# Change in volume per atom and distance to the site's neighbours for a set of point defects in crystals that contain nickel

The table covers 14 point defects in crystals that contain nickel. Their change in volume per atom and distance to the site's neighbours were not measured but calculated, using PET-OMat-S as implemented in UPET.

```
crystal,crystal structure,defect,change in volume (%),mean distance to neighbours (Å)
CoNiB2,Amm2,8.33% C,0.0,1.6665
Co2NiS4,spinel,6.25% P,-0.1,2.2287
Fe7Ni,Im-3m,"Cu-doped, cell of 32 atoms",0.2,2.4793
Ni,hcp,2.78% Cu,0.2,2.4955
MnNi3,Cu3Au type,"V-doped, cell of 32 atoms",0.0,2.4975
Fe2Co3Ni3,P-4m2,16.7% Li,0.4,2.5103
Al3Ni,P-6m2,11.1% Cu,0.5,2.5293
ZnAl4Ni,I422,"Mn-doped, cell of 24 atoms",0.7,2.5637
Al3CoNi2,P-3m1,16.7% Au,4.1,2.6305
NiPt,R-3m,"Ir-doped, cell of 32 atoms",-0.3,2.6459
Sc2Ni2BiSb,R3m,25% Se,-0.9,2.6526
Ta3NiSi4,Pm,25% As,5.4,2.6654
Ni3PtSi4,R3,12.5% Al,0.4,2.6665
Co3Ni2Pt3,R3m,8.33% Cu,-1.1,2.6932
```

The distance to the site's neighbours was largest for Co3Ni2Pt3 with 8.33% Cu and smallest for CoNiB2 with 8.33% C, with values of 2.6932 Å and 1.6665 Å. The table showed no evident trend linking the change in volume per atom to the distance to the site's neighbours.